Films with (100) faces that contain oxygen, calculated surface energy, electron affinity and ionisation energy

CP2K calculations with PBEsol gave the surface energy, electron affinity and ionisation energy of the 9 films with (100) faces that contain oxygen tabulated below.

| crystal | crystal structure | film | surface energy (J/m²) | electron affinity (eV) | ionisation energy (eV) |
|---|---|---|---|---|---|
| HfO2(100) | Pca2_1 | 5.2 Å | 1.6 | 3.52 | 7.5 |
| SnO2(100) | rutile | 7.2 Å | 1.2 | 6.28 | 7.9 |
| HfTiO4(100) | C2/m | 15.1 Å | 1.2 | 3.83 | 6.0 |
| Y2TeO2(100) | I4/mmm | 7.8 Å | 1.2 | 1.91 | 2.9 |
| NbPO5(100) | P4/nmm | 6.5 Å | 1.1 | 5.47 | 8.1 |
| GeO2(100) | rutile | 4.4 Å | 1.0 | 6.13 | 8.7 |
| KLaTiO4(100) | P4/nmm | 7.6 Å | 0.9 | 1.63 | 4.6 |
| ZrTiO4(100) | I-4m2 | 3.9 Å | 0.7 | 3.52 | 7.2 |
| CuBiTeO(100) | P4/nmm | 8.0 Å | 0.4 | 3.65 | 3.7 |

SnO2(100) has the largest electron affinity in the table (6.28 eV), KLaTiO4(100) the smallest electron affinity (1.63 eV). A larger electron affinity tends to go with a higher ionisation energy. The tendency fails for HfTiO4(100) compared with HfO2(100): electron affinity 3.83 eV against 3.52 eV, yet ionisation energy 6.0 eV against 7.5 eV, so its ionisation energy is lower despite its larger electron affinity.